We collect here the density of states near the Fermi level, distance to the site's neighbours and change in volume per atom of 6 point defects in crystals that contain tantalum. Each value was computed with PBEsol using VASP.

| crystal | crystal structure | defect | DOS within 0.4 eV of the Fermi level (states/eV per atom) | mean distance to neighbours (Å) | change in volume (%) |
|---|---|---|---|---|---|
| Ta2NbC3 | P-3m1 | Mn-doped, cell of 24 atoms | 0.38 | 2.17 | -1.44 |
| TaNb3As2P2 | Cm | 16.7% S | 0.25 | 2.52 | -0.23 |
| Ta5Nb2C7 | C2/m | 7.14% N | 0.33 | 2.27 | -0.17 |
| TaVH | Cm | 25% Nb | 0.62 | 2.06 | -0.10 |
| TaMo | Cmmm | 12.5% Nb | 0.78 | 2.80 | 0.98 |
| Ta2Si | I4/mcm | 25% Hf | 0.56 | 3.04 | 3.02 |

The density of states near the Fermi level ranges from 0.25 states/eV per atom for TaNb3As2P2 with 16.7% S to 0.78 states/eV per atom for TaMo with 12.5% Nb. In most cases, a higher density of states near the Fermi level goes with a larger change in volume per atom. A counterexample is found in Mn-doped Ta2NbC3 and TaNb3As2P2 with 16.7% S. With 0.38 states/eV per atom against 0.25 states/eV per atom, Mn-doped Ta2NbC3 has the higher density of states near the Fermi level. With -1.44 % against -0.23 %, its change in volume per atom is still smaller than that of TaNb3As2P2 with 16.7% S. The 3 crystals that contain niobium have a mean density of states near the Fermi level of 0.32 states/eV per atom. The remaining crystals average 0.65 states/eV per atom.